The ionisation energy and surface energy of films that contain oxygen

We calculated the ionisation energy and surface energy of 10 films that contain oxygen. The calculations used PBEsol and were run in the unnamed code.

| crystal | crystal structure | film | ionisation energy (eV) | surface energy (J/m²) |
|---|---|---|---|---|
| SiO2(100) | Pna2_1 | 12.7 Å | 6.934 | 2.043 |
| RuWO4(100) | P-42_1m | 9.5 Å | 5.615 | 1.504 |
| LiGeBO4(100) | I-4 | 11.3 Å | 7.216 | 1.495 |
| HfCdO3(11-20) | R3c | 11.0 Å | 6.386 | 1.249 |
| TiO2(001) | I4_1/amd | 7.2 Å | 6.257 | 1.188 |
| ThSO(100) | P4/nmm | 7.9 Å | 4.990 | 1.104 |
| YVO4(101) | I4_1/a | 9.1 Å | 6.486 | 0.985 |
| Ba2SnPbO6(100) | I4/m | 5.9 Å | 5.356 | 0.817 |
| Li2VAlO4(100) | Pmmn | 8.1 Å | 2.542 | 0.707 |
| KAg2AsO4(100) | I-42m | 5.9 Å | 5.279 | 0.299 |

At the top of the range in ionisation energy is LiGeBO4(100), with 7.216 eV. At the bottom is Li2VAlO4(100), with 2.542 eV. In general, a higher ionisation energy goes with a higher surface energy. An exception to the trend: YVO4(101) has a higher ionisation energy than RuWO4(100) (6.486 eV against 5.615 eV), but a lower surface energy (0.985 J/m² against 1.504 J/m²).